We calculate the formation energy, minimum optical phonon frequency, maximum zone-centre phonon frequency without LO shift and mean nearest-neighbour distance of 11 crystals of space group Cmmm that contain oxygen with MACE-MPA-0, running MACE 0.3.16, and collect the results in this table.

| crystal | formation energy (eV/atom) | min. optical phonon at Γ (cm⁻¹) | max. phonon at Γ, no LO shift (cm⁻¹) | mean nearest-neighbour distance (Å) |
|---|---|---|---|---|
| Ba2CaHf3O9 | −3.484 | −130.11 | 791.2 | 2.2455 |
| La3Sc2TiO9 | −3.480 | −163.77 | 740.5 | 2.1175 |
| La2YAl3O9 | −3.418 | −79.45 | 733.4 | 2.0398 |
| Sr2CaTa3O9 | −2.983 | −113.92 | 635.0 | 2.1856 |
| Mg3GeO4 | −2.223 | −80.52 | 519.5 | 2.1589 |
| HfTiS2O2 | −2.177 | −237.28 | 601.2 | 2.1893 |
| NaSrSn2O6 | −1.900 | −36.96 | 615.0 | 2.1731 |
| Sn3PbO8 | −1.603 | 84.77 | 671.3 | 2.0992 |
| CaPt3O6 | −1.221 | 106.08 | 578.4 | 2.0547 |
| BiAsO4 | −1.203 | 49.35 | 690.2 | 1.9467 |
| PtRhO4 | −0.776 | 39.23 | 621.6 | 2.0012 |

As a rule, though not without exceptions, the minimum optical phonon frequency is lower where the mean nearest-neighbour distance is larger. Compare Sr2CaTa3O9 with La3Sc2TiO9: Sr2CaTa3O9 has a larger mean nearest-neighbour distance (2.1856 Å against 2.1175 Å), and still its minimum optical phonon frequency is higher (−113.92 cm⁻¹ against −163.77 cm⁻¹). When the phonon table shows a negative frequency, the calculation has found an imaginary mode, so the structure is not stable in its present form.